## Computed minimum optical phonon frequency, transverse speed of sound, longitudinal speed of sound and Young's modulus for crystals of space group Cmmm that contain oxygen

The values below are calculated with PET-OMat-S in UPET and cover the minimum optical phonon frequency, transverse speed of sound, longitudinal speed of sound and Young's modulus of 8 crystals of space group Cmmm that contain oxygen.

| crystal | min. optical phonon at Γ (cm⁻¹) | transverse speed of sound (km/s) | longitudinal speed of sound (km/s) | Young's modulus (GPa) |
|---|---|---|---|---|
| W2SO9 | -719.15 | 4.695 | 7.64 | 290.73 |
| W2MoO9 | -323.68 | 4.450 | 7.53 | 264.61 |
| TaV4FeO12 | -43.58 | 4.306 | 8.03 | 262.62 |
| NbFeO4 | -101.70 | 3.927 | 7.55 | 205.32 |
| TaNb3O8 | 33.15 | 3.805 | 7.40 | 254.09 |
| Ta2VO6 | 38.12 | 3.269 | 6.13 | 217.96 |
| VIr3O8 | 165.07 | 3.174 | 6.14 | 255.86 |
| Ir2RuWO8 | 158.81 | 3.122 | 6.21 | 256.37 |

The minimum optical phonon frequency and the transverse speed of sound run in opposite directions, with a higher minimum optical phonon frequency generally going with a lower transverse speed of sound. TaV4FeO12 departs from this trend: its minimum optical phonon frequency is higher than that of NbFeO4 (-43.58 cm⁻¹ against -101.70 cm⁻¹), yet its transverse speed of sound is higher (4.306 km/s against 3.927 km/s). Of all crystals listed, VIr3O8 shows the highest minimum optical phonon frequency, at 165.07 cm⁻¹, while W2SO9 shows the lowest, at -719.15 cm⁻¹. Negative entries in the table denote imaginary phonon frequencies, which show that the structure is not stable in this form.